## Calculated density, formation energy and band gap for crystals of space group C2

Each row is one of 18 crystals of space group C2. The density, formation energy and band gap come from calculations with PBEsol. The program was VASP 6.6.1.

| crystal | density (g/cm³) | formation energy (eV/atom) | band gap (eV) |
|---|---|---|---|
| Si3CO8 | 2.641 | -2.373 | 5.837 |
| Ti2GeO6 | 2.853 | -2.593 | 3.815 |
| BaLaBiCl8 | 4.517 | -1.958 | 3.134 |
| AlGa2InP4 | 3.933 | -0.384 | 1.535 |
| MgZn3Te2Se2 | 5.033 | -0.633 | 1.378 |
| Al8Sb4As3P | 3.895 | -0.269 | 1.103 |
| Al2Ga2SbAsP2 | 4.111 | -0.335 | 0.864 |
| CdHgAs2P2 | 6.233 | 0.009 | 0.000 |
| Ti2CuW3 | 12.874 | 0.217 | 0.000 |
| NiCu | 9.402 | 0.028 | 0.000 |
| Ag5Sn | 10.366 | -0.036 | 0.000 |
| AgAuSb3 | 9.191 | 0.070 | 0.000 |
| Hf3Si3P8 | 5.328 | -0.378 | 0.000 |
| Li2In4Bi2SeS3 | 5.400 | -0.501 | 0.000 |
| YScN2 | 5.261 | -1.931 | 0.000 |
| Nb2VCN2 | 7.551 | -0.967 | 0.000 |
| Zr2Hf2TiAlN6 | 8.965 | -1.781 | 0.000 |
| ZnCu3SiSn3P8 | 4.558 | -0.071 | 0.000 |

The density ranges from 2.641 g/cm³ for Si3CO8 to 12.874 g/cm³ for Ti2CuW3. Here density and band gap mostly move in opposite directions. A higher density usually comes with a smaller band gap. BaLaBiCl8 and Al8Sb4As3P break the pattern. With 4.517 g/cm³ against 3.895 g/cm³, BaLaBiCl8 has the higher density. Its band gap of 3.134 eV is larger than the 1.103 eV of Al8Sb4As3P. 3 crystals in the table contain copper. Their mean density is 8.945 g/cm³. The rest average 5.685 g/cm³. A near match in density (4.517 g/cm³ for BaLaBiCl8, 4.558 g/cm³ for ZnCu3SiSn3P8) does not mean a near match in band gap. Here it is 3.134 eV against 0.000 eV. Expect PBEsol band gaps to be smaller than measured ones, as a rule.